The values in the table are computed ones: the Fermi velocity and density of states near the Fermi level of 10 crystals of two elements, from rev-vdW-DF2 runs in CP2K 2026.2. Unlike the other columns, the mean atomic mass needs no calculation. It follows from the formula.

```
crystal	structure	mean atomic mass (u)	mean Fermi velocity (×10⁵ m/s)	DOS within 0.2 eV of the Fermi level (states/eV per atom)
Al2Cu	antifluorite	39.17	11.516	0.283
TaC	P6_3/mmc	96.48	6.266	0.419
ScRu	CsCl type	73.01	5.184	0.943
TaPd2	Immm	131.26	5.160	0.597
IrTe2	CdI2 type	149.14	5.024	0.665
WS2	CdI2 type	82.65	4.479	0.371
AgMo	Pmma	101.91	3.867	0.831
TaAl3	I4/mmm	65.47	3.446	0.160
ZrPd3	Cu3Au type	102.62	2.564	0.409
ScCl2	fluorite	38.62	1.176	1.872
```

In the density of states near the Fermi level column the two ends are ScCl2 and TaAl3: ScCl2 has the highest density of states near the Fermi level with 1.872 states/eV per atom, and TaAl3 the lowest density of states near the Fermi level with 0.160 states/eV per atom. In this table the density of states near the Fermi level and the Fermi velocity show no clear relation to each other.